Density and bulk modulus for crystals of three elements

For a first look at crystals of three elements, the table shows the density and bulk modulus of 12 of them, as calculated with MACE-MPA-0 in MACE. The mean atomic mass is worked out from the formula, not from the calculations.

| crystal | structure | density (g/cm³) | bulk modulus (GPa) | mean atomic mass (u) |
|---|---|---|---|---|
| Ta2W3N5 | Cm | 15.9 | 381.16 | 98.3 |
| TaCo6W | P-6m2 | 12.5 | 244.33 | 89.8 |
| MnFe7B4 | Cmm2 | 7.6 | 210.39 | 40.8 |
| Co4PtGe | P-6m2 | 11.2 | 209.27 | 83.9 |
| ZrHfN | Pmn2_1 | 10.0 | 175.85 | 94.6 |
| LuY2N3 | P-3m1 | 7.6 | 159.50 | 65.8 |
| MnFeNi | I4mm | 8.2 | 112.41 | 56.5 |
| Ni6Pb2B | P-62m | 10.5 | 98.78 | 86.4 |
| Cd2HgO3 | R-3m | 8.3 | 91.79 | 78.9 |
| Ga5P3N2 | Imm2 | 4.6 | 79.56 | 47.0 |
| GaIn3P4 | P-43m | 4.4 | 70.41 | 67.3 |
| Ga2PN | Pmn2_1 | 4.8 | 64.60 | 46.1 |

Of all the crystals in the table, Ta2W3N5 has the highest bulk modulus, 381.16 GPa, and Ga2PN has the lowest, 64.60 GPa. Crystals with a higher bulk modulus mostly have a higher density as well.

Here is one case that does not fit: the bulk modulus is 210.39 GPa for MnFe7B4 and 98.78 GPa for Ni6Pb2B, while the density is 7.6 g/cm³ for MnFe7B4 and 10.5 g/cm³ for Ni6Pb2B, so MnFe7B4 has the lower density of the two. Averaged over the 3 crystals that contain phosphorus, the bulk modulus is 71.52 GPa. Over all the others, it is 187.05 GPa.